Calculated longitudinal speed of sound, Poisson's ratio and shear modulus of crystals that contain tellurium

The following table gives calculated values for 9 crystals that contain tellurium: the longitudinal speed of sound, Poisson's ratio and shear modulus, obtained with Stillinger-Weber in LAMMPS.

| crystal | structure | longitudinal speed of sound (km/s) | Poisson's ratio | shear modulus (GPa) |
|---|---|---|---|---|
| Cd4Hg2Te4SeS | C2 | 3.4 | 0.31 | 20.59 |
| Zn10TeSe8S | Cm | 4.6 | 0.31 | 30.34 |
| CdHg3TeS3 | P3m1 | 3.5 | 0.33 | 22.19 |
| ZnCd3Te3Se | Amm2 | 3.6 | 0.30 | 22.22 |
| Hg4TeSeS2 | P3m1 | 3.1 | 0.35 | 17.96 |
| ZnHg3Te4 | P-4m2 | 2.9 | 0.35 | 15.45 |
| Cd6TeSe4S | P3m1 | 4.0 | 0.26 | 29.27 |
| Hg8Te6SeS | Pmm2 | 2.8 | 0.35 | 14.95 |
| Cd3Hg2Te5 | R3m | 3.1 | 0.32 | 17.56 |

No crystal in the table has a longitudinal speed of sound above that of Zn10TeSe8S, which is 4.6 km/s, and none has one below that of Hg8Te6SeS, which is 2.8 km/s. There is a general trend in the table. When the longitudinal speed of sound is higher, the shear modulus is in most cases higher as well.